### Point defects in crystals that contain tin: maximum atomic spin moment and gap between filled and empty levels from calculations

For 15 point defects in crystals that contain tin we calculated the maximum atomic spin moment and gap between filled and empty levels with HSE06@PBE in GPAW, and the table collects the results. We took the structures as relaxed with PBEsol and did not relax them again.

\begin{tabular}{lrrrr}
\hline
crystal & crystal structure & defect & max. spin moment of an atom (μB) & gap between filled and empty levels (eV) \\
\hline
Sr2SnS4 & Ama2 & 6.25\% Cl & 0.190 & 0.849 \\
Cs6ZnSnS6 & Cm & Cl-doped, cell of 28 atoms & 0.170 & 0.944 \\
Si4SnC5 & P3m1 & C interstitial, cell of 31 atoms & 0.232 & 1.193 \\
SiGe2SnO8 & C2 & Bi-doped, cell of 24 atoms & 0.179 & 1.306 \\
Mg2GeSnN4 & Pc & Sn vacancy, cell of 31 atoms & 0.285 & 1.423 \\
Si2SnO6 & C2 & Bi-doped, cell of 36 atoms & 0.140 & 1.468 \\
SnSiO4 & P-42\_1m & 12.5\% N & 0.258 & 1.739 \\
Ge3Sn3N8 & R3 & C-doped, cell of 28 atoms & 0.236 & 1.794 \\
Al4SnO8 & C2/m & N-doped, cell of 39 atoms & 0.222 & 1.970 \\
SiGeSnN4 & Pm & 6.25\% C & 0.239 & 2.220 \\
HfSnO4 & I4\_1md & 12.5\% N & 0.283 & 2.258 \\
ZnSnO3 & C2/m & 8.33\% N & 0.284 & 2.287 \\
Ga4SiSnO10 & Amm2 & 3.33\% N & 0.275 & 2.523 \\
SnO2 & rutile & N-doped, +2\% biaxial strain in the (001) plane, cell of 24 atoms & 0.309 & 2.657 \\
CdSnF6 & R-3 & Sn vacancy, +1.2\% biaxial strain in the (0001) plane, cell of 31 atoms & 0.734 & 3.494 \\
\hline
\end{tabular}

The gap between filled and empty levels and the maximum atomic spin moment mostly go up together here. Where the gap between filled and empty levels is larger, the maximum atomic spin moment is usually larger too. One pair that breaks the pattern is SiGeSnN4 with 6.25% C and the Sn vacancy in Mg2GeSnN4. The gap between filled and empty levels of SiGeSnN4 with 6.25% C is 2.220 eV and that of the Sn vacancy in Mg2GeSnN4 is 1.423 eV, yet the maximum atomic spin moment of SiGeSnN4 with 6.25% C, 0.239 μB, is smaller than the 0.285 μB of the Sn vacancy in Mg2GeSnN4. If you scan the gap between filled and empty levels column, the top value belongs to the Sn vacancy in CdSnF6 with 3.494 eV and the bottom value to Sr2SnS4 with 6.25% Cl with 0.849 eV.